Below are 9 crystals that contain aluminium with their band gaps. We computed them with WC, using GPAW 26.7.0. The structures were relaxed beforehand with PBEsol. Unlike the other columns, the mean atomic mass follows directly from the formula.

| crystal | band gap (eV) | mean atomic mass (u) |
|---|---|---|
| ScAl3O6 (R3) | 5.1 | 22.19 |
| AlGa2B3N6 (Cm) | 2.9 | 23.57 |
| AlGaO3 (R3m) | 2.9 | 28.94 |
| GaAlN2 (C2/m) | 1.9 | 31.18 |
| Al2BAsP2 (P3m1) | 0.9 | 33.61 |
| LaYAl2O6 (R32) | 4.5 | 37.78 |
| AlGa3P4 (Amm2) | 1.5 | 45.01 |
| TaAlO4 (Cmmm) | 1.8 | 45.32 |
| AlGaInAs3 (P1) | 0.6 | 72.72 |

Where the mean atomic mass is higher, the band gap is usually smaller. Not all crystals follow this. LaYAl2O6 has a higher mean atomic mass than GaAlN2, 37.78 u against 31.18 u. Its band gap, 4.5 eV, is still larger than the 1.9 eV of GaAlN2. Across the table, the band gap ranges from 0.6 eV for AlGaInAs3 to 5.1 eV for ScAl3O6. Of the crystals, 4 contain oxygen. Their mean band gap is 3.6 eV, against 1.6 eV for the others.

Not all of these crystals may be possible to make. Some are known only from calculations.